## Calculated shear moduli of crystals that contain tellurium

The table below lists the shear moduli of 9 crystals that contain tellurium, calculated with PBE in VASP. The mean atomic mass is not a result of the calculations but follows directly from the formula.

| crystal | structure | shear modulus (GPa) | mean atomic mass (u) |
|---|---|---|---|
| Sc3CuTeSeS3 | P-6 | 4.1 | 55.7 |
| GaTlTe2 | I4/mcm | 11.6 | 132.3 |
| MnCdTe2 | Pmn2_1 | 11.9 | 105.6 |
| MgHgTe2 | P6_3mc | 12.2 | 120.0 |
| Hg4TeSeS2 | P3m1 | 13.1 | 134.1 |
| Cd2TeS | R3m | 14.2 | 96.1 |
| TlSbTe2 | R-3m | 18.2 | 145.3 |
| YTe | rock salt | 21.8 | 108.3 |
| Y4PTe3 | Pm-3m | 32.3 | 96.2 |

The shear modulus ranges from 4.1 GPa for Sc3CuTeSeS3 to 32.3 GPa for Y4PTe3. Sorting the entries by mean atomic mass gives no recognizable pattern in the shear modulus.